Calculations with PBEsol in the unnamed code give the change in volume per atom and gap between filled and empty levels of the 12 sulfur-doped crystals shown in the table.

```
crystal       crystal structure                     defect  change in volume (%)  gap between filled and empty levels (eV)
Ba3SiO5                  I4/mcm  S-doped, cell of 36 atoms                  4.10                                       3.4
Sr2TaAlO6                 Fm-3m  S-doped, cell of 40 atoms                  3.68                                       3.1
CaTiGeO5                   C2/c  S-doped, cell of 32 atoms                  3.21                                       2.5
ZnWO4                      P2/c  S-doped, cell of 24 atoms                 17.54                                       2.5
Bi2SiO5                  Cmc2_1  S-doped, cell of 32 atoms                  3.79                                       2.4
SrTiO3                   I4/mcm  S-doped, cell of 40 atoms                  3.21                                       1.6
LiH3C3N3ClO3                R3m  S-doped, cell of 56 atoms                  0.81                                       0.3
GaAs                   wurtzite  S-doped, cell of 48 atoms                  0.40                                       0.0
Al7GaP8                      Pm  S-doped, cell of 32 atoms                 -0.05                                       0.0
BaCd2P2                   P-3m1  S-doped, cell of 30 atoms                  0.54                                       0.0
ScInN2                   Pmn2_1  S-doped, cell of 32 atoms                  3.84                                       0.0
Si                         Cmcm  S-doped, cell of 60 atoms                 -0.02                                       0.0
```

S-doped Al7GaP8 has the smallest change in volume per atom (-0.05 %), and S-doped ZnWO4 the largest (17.54 %). The gap between filled and empty levels broadly follows the change in volume per atom: crystals whose change in volume per atom is larger mostly have a larger gap between filled and empty levels. Although the change in volume per atom of S-doped ScInN2 is larger than that of S-doped CaTiGeO5 (3.84 % against 3.21 %), its gap between filled and empty levels is smaller (0.0 eV against 2.5 eV). The 7 crystals that contain oxygen have a mean change in volume per atom of 5.19 %, the others one of 0.94 %. The change in volume per atom of S-doped Bi2SiO5 (3.79 %) is close to that of S-doped ScInN2 (3.84 %), while the gap between filled and empty levels is 2.4 eV and 0.0 eV respectively.